## Crystals of space group P3m1: volume per atom and maximum atomic spin moment

Calculations with PBE+D3(BJ) in VASP 6.6.1 gave the volume per atom and maximum atomic spin moment listed here. The table holds 6 crystals of space group P3m1. The mean atomic mass is not a calculated result. It follows from the formula.

<table>
<tr><th>crystal</th><th>volume per atom (Å³)</th><th>max. spin moment of an atom (μB)</th><th>mean atomic mass (u)</th></tr>
<tr><td>Fe3Se2S</td><td>17.1</td><td>2.4</td><td>59.59</td></tr>
<tr><td>VWTeS3</td><td>18.3</td><td>0.6</td><td>76.43</td></tr>
<tr><td>Nb3VTe4Se4</td><td>22.4</td><td>0.8</td><td>96.33</td></tr>
<tr><td>VReTeSe3</td><td>20.6</td><td>0.6</td><td>100.28</td></tr>
<tr><td>VAsBr</td><td>19.4</td><td>0.7</td><td>68.59</td></tr>
<tr><td>Nb3VSe4S4</td><td>19.4</td><td>0.8</td><td>64.48</td></tr>
</table>

The largest volume per atom in the table belongs to Nb3VTe4Se4. The smallest belongs to Fe3Se2S. Crystals with a larger volume per atom mostly have a higher mean atomic mass as well.

Nb3VSe4S4 and VWTeS3 are one exception. The volume per atom of Nb3VSe4S4 is larger (19.4 Å³ against 18.3 Å³). But its mean atomic mass is lower (64.48 u against 76.43 u). Group the crystals. 3 of them contain sulfur, with a mean volume per atom of 18.3 Å³. The others give a mean of 20.8 Å³.